This screening covered 9 crystals that contain sodium. Their volume per atom and density were computed with PET-OMAD-S in UPET and are collected in the table. Unlike the other columns, the mean atomic mass comes from the formula alone, not from the calculations.

```
crystal,structure,volume per atom (Å³),density (g/cm³),mean atomic mass (u)
NaLiO,half-Heusler,11.46,2.218,15.31
Na2SO4,Fddd,12.76,2.640,20.29
Na2Zn2S3,P2_1/c,21.09,3.069,38.99
NaRhO2,R-3m,10.74,6.100,39.47
KNaSe,half-Heusler,31.70,2.463,47.02
Na4TlBrCl4,R-3m,24.63,3.493,51.80
Na2Mg3Te4,P-43m,33.39,3.478,69.92
NaHgP,P6_3mc,25.11,5.611,84.85
NaHg,CsCl type,24.39,7.611,111.79
```

Where the mean atomic mass is higher, the volume per atom is usually larger too. The rule does not hold for every pair. Although NaHg has the higher mean atomic mass (111.79 u, compared with 47.02 u for KNaSe), its volume per atom of 24.39 Å³ is smaller than the 31.70 Å³ of KNaSe. NaRhO2 and Na2Mg3Te4 mark the lower and upper limits of the volume per atom, with 10.74 Å³ and 33.39 Å³ respectively. Na2Zn2S3 and NaRhO2 have nearly the same mean atomic mass (38.99 u and 39.47 u), but their volume per atom differs clearly: 21.09 Å³ against 10.74 Å³.